None of the numbers in this table were measured. They are the band gaps of 11 crystals of space group P3m1 that contain selenium, computed with PBEsol in FLEUR. Before these calculations, each structure was relaxed with another method, PBE. The mean atomic mass was not computed in the calculations but derived from the formula.

| crystal | mean atomic mass (u) | band gap (eV) |
|---|---|---|
| Ca2Zn2SeS3 | 48 | 1.48 |
| NiCuSe2 | 70 | 0.00 |
| FeNiTeSe | 80 | 0.00 |
| Zn2TeSe | 84 | 0.36 |
| ZnCd2Se3 | 88 | 0.43 |
| Cd2HgSeS2 | 95 | 0.00 |
| MgHgTeSe | 108 | 0.17 |
| ZnPbTeSe | 120 | 0.59 |
| CdHgTeSe | 130 | 0.00 |
| CdPbTeSe | 132 | 0.50 |
| HgPbTeSe | 154 | 0.00 |

In the series ZnPbTeSe 0.59 eV, CdPbTeSe 0.50 eV, HgPbTeSe 0.00 eV, only one element changes, moving down a group of the periodic table, and the band gap falls at every step. The band gap does not appear to follow the mean atomic mass in any clear way for this set of crystals. The 4 crystals that contain zinc have a mean band gap of 0.71 eV, while the rest average 0.10 eV.